We ran PET-OMat-S in UPET on 9 crystals of space group P4/mmm. What came out is the volume per atom and minimum optical phonon frequency you see in the table.

```
crystal,volume per atom (Å³),min. optical phonon at Γ (cm⁻¹)
CoNi6Pd,11.4,128.16
ZnNi,12.0,213.41
Mn2CoPd,13.5,151.16
TiTaCo2,13.5,110.82
Al4CuPd,17.0,67.53
AuPd2Sn,17.3,73.96
Nb3W,17.6,134.29
BaZrAl6,20.9,-105.90
SbSe3,24.8,36.63
```

Now compare the minimum optical phonon frequency with the volume per atom. A higher minimum optical phonon frequency mostly comes with a smaller volume per atom. The trend isn't perfect. Compare Mn2CoPd with CoNi6Pd. Minimum optical phonon frequency: 151.16 cm⁻¹ and 128.16 cm⁻¹. Volume per atom: 13.5 Å³ and 11.4 Å³. So Mn2CoPd has the higher minimum optical phonon frequency, but its volume per atom is larger. Mean volume per atom: 12.8 Å³ for the 3 crystals that contain cobalt, 18.3 Å³ for the others. A quick word on the phonon table. We write imaginary frequencies as negative numbers. If you see one, the structure is not stable as it stands.